# Crystals that contain oxygen compared by band gaps

For 11 crystals that contain oxygen, the band gaps given here were computed with PBE, using CP2K 2026.2. The geometries are taken from an earlier relaxation carried out with PBEsol. Mean atomic masses are listed for reference. They follow from the formulas rather than from the calculations.

| crystal | band gap (eV) | mean atomic mass (u) |
|---|---|---|
| TiO2 (I4_1/amd) | 2.1 | 26.62 |
| Li2V3MnO8 (R3m) | 0.3 | 24.97 |
| ScGaCu2O4 (P-3m1) | 0.9 | 38.22 |
| SrY2TiO6 (R32) | 2.2 | 40.93 |
| ZrRuPb2O6 (I4mm) | 0.0 | 70.27 |
| Zr3HfO8 (P4/mmm) | 3.5 | 48.35 |
| ZrSnPb2O6 (Fm-3m) | 2.5 | 72.03 |
| GaInBi2O6 (R3) | 1.7 | 69.85 |
| Sc2Pb3O5F2 (I4/mmm) | 2.4 | 69.13 |
| SrZrAl2O6 (R32) | 3.7 | 32.88 |
| BaTi2PbO6 (I4mm) | 1.9 | 53.63 |

At 3.7 eV, the band gap of SrZrAl2O6 is the largest listed, whereas that of ZrRuPb2O6, at 0.0 eV, is the smallest. No consistent pattern links the mean atomic mass to the band gap among these crystals.